This entry collects volume per atom, electron–phonon coupling constant and electron mean free path at 300 K of 8 crystals of three elements. We calculated everything with PBEsol, using the unnamed code.

```
crystal           volume per atom (Å³)  electron–phonon coupling λ  electron mean free path at 300 K (nm)
TaNbCo6 (P-6m2)                 11.547                        0.20                                    9.0
Ta2WMo (Heusler)                16.402                        0.26                                   15.9
InCu6Sn (P-6m2)                 13.726                        0.32                                   13.7
NbV2Si6 (C222)                  13.152                        0.35                                    5.2
In2AuPd2 (P3m1)                 18.887                        0.39                                   10.7
ZrNbC2 (P4/nmm)                 11.823                        0.77                                    3.8
Hf3TiN4 (Pmmm)                  10.955                        0.77                                    4.4
HfWC2 (P-3m1)                   11.639                        0.83                                    2.6
```

The volume per atom runs from 10.955 Å³ for Hf3TiN4 up to 18.887 Å³ for In2AuPd2. There is a general tendency for a longer electron mean free path at 300 K to come with a larger volume per atom. Compare TaNbCo6 with ZrNbC2: electron mean free path at 300 K is 9.0 nm and 3.8 nm, volume per atom is 11.547 Å³ and 11.823 Å³. So TaNbCo6 has the longer electron mean free path at 300 K but the smaller volume per atom.